The table lists the elastic constant C11 and elastic constant C13 of 15 crystals that contain oxygen, which I calculated with PET-OMAD-S+D3(BJ) in UPET 0.3.1.

```
crystal    structure  C11 (GPa)  C13 (GPa)
TiO2        P4_2/mnm       46.0     161.85
SnO2          rutile      168.9     143.71
Li2NbBiO6         R3      189.6      10.60
HfO2        P4_2/nmc      396.1      64.44
Li2BiAsO6         R3      224.1      19.70
GaBiSeO6        P312      282.2      96.19
GeO2          rutile      285.2     166.42
GeO2        P4_2/mnm      278.1     165.75
Li2BiSbO6         R3      202.9      24.63
NaTaO3        P4/mbm      235.4      64.34
GaBiSO6         P312      307.8     103.62
GaWBiO6         P312      264.3      97.17
SnO2        P4_2/mnm      154.2     143.41
ZnO         wurtzite      199.2     114.35
LaOF            R-3m      262.6      87.53
```

The highest elastic constant C11 I found is that of HfO2 (396.1 GPa). The lowest elastic constant C11 is that of TiO2 (46.0 GPa). In this table I see no clear relation between the elastic constant C13 and the elastic constant C11. With an elastic constant C13 of 64.44 GPa for HfO2 and 64.34 GPa for NaTaO3, the two are close, yet the elastic constant C11 differs clearly: 396.1 GPa against 235.4 GPa.